### Calculated volumes per atom of crystals of three elements

MACE was used with MACE-MPA-0 to calculate the volumes per atom of 13 crystals of three elements. The table gives the results. The column of mean atomic mass is not output of the calculations. It is taken from the formula.

| crystal | structure | mean atomic mass (u) | volume per atom (Å³) |
|---|---|---|---|
| B5As2P3 | R3m | 29.7 | 12.56 |
| Ti5C2N3 | Immm | 30.5 | 9.79 |
| SiGe3O8 | Pmmm | 31.2 | 9.28 |
| Sc2CdO4 | spinel | 38.0 | 13.30 |
| HfV4N5 | Immm | 45.2 | 9.36 |
| Mn8CN | Fm-3m | 46.6 | 10.63 |
| GaB3As4 | P-43m | 50.2 | 15.96 |
| Mn2AsP | Pmn2_1 | 53.9 | 12.93 |
| LaNiSi2 | Cmcm | 63.4 | 18.12 |
| In2PN | R3m | 68.7 | 20.64 |
| Ba3EuO4 | Pm-3m | 78.5 | 20.77 |
| CePtSi2 | Cmcm | 97.8 | 18.98 |
| ZnHgSe2 | R3m | 106.0 | 27.16 |

The volume per atom tends to follow the mean atomic mass. It is mostly larger where the mean atomic mass is higher. Check HfV4N5 and B5As2P3 for yourself. HfV4N5 has the higher mean atomic mass (45.2 u, against 29.7 u for B5As2P3), yet its volume per atom (9.36 Å³) is smaller than that of B5As2P3 (12.56 Å³). For ZnHgSe2, the volume per atom is 27.16 Å³. No other crystal here reaches that. At the other end stands SiGe3O8, with 9.28 Å³.